## Computed change in volume per atom and distance to the site's neighbours for a set of point defects in crystals that contain zirconium

The table below gives the change in volume per atom and distance to the site's neighbours of 7 point defects in crystals that contain zirconium, as calculated with SevenNet-0 in SevenNet.

```
crystal    crystal structure                      defect  change in volume (%)  mean distance to neighbours (Å)
ZrB2                  P6/mmm   O-doped, cell of 24 atoms                  2.45                             2.02
ZrHfGe2O8              I-4m2  Sb-doped, cell of 36 atoms                  1.95                             1.90
Zr3TiO8                I-42m   N-doped, cell of 24 atoms                  1.37                             2.20
Zr3HfO8                 Amm2                     6.25% N                  0.48                             2.12
ZrN                rock salt                     3.7% Ru                 −0.33                             2.42
ZrAlCu                  Imma                      25% Hf                 −0.56                             3.06
Zr2Hf3N5                R-3m  Nb-doped, cell of 30 atoms                 −0.57                             2.34
```

Of the crystals in the table, ZrAlCu with 25% Hf has the largest distance to the site's neighbours, at 3.06 Å, and Sb-doped ZrHfGe2O8 the smallest, at 1.90 Å. As a rule, the change in volume per atom and the distance to the site's neighbours move in opposite directions in this table, although individual crystals may depart from this. Compare O-doped ZrB2 and Sb-doped ZrHfGe2O8: the change in volume per atom is larger for O-doped ZrB2 (2.45 % against 1.95 %), whereas the distance to the site's neighbours of O-doped ZrB2 is larger (2.02 Å against 1.90 Å). This does not follow the tendency. The distance to the site's neighbours of ZrAlCu with 25% Hf is 3.06 Å, that of Nb-doped Zr2Hf3N5 is 2.34 Å, even though the two crystals hardly differ in change in volume per atom (−0.56 % and −0.57 %). Averaged over the 3 crystals that contain oxygen, the distance to the site's neighbours amounts to 2.07 Å. For the others, the average is 2.46 Å.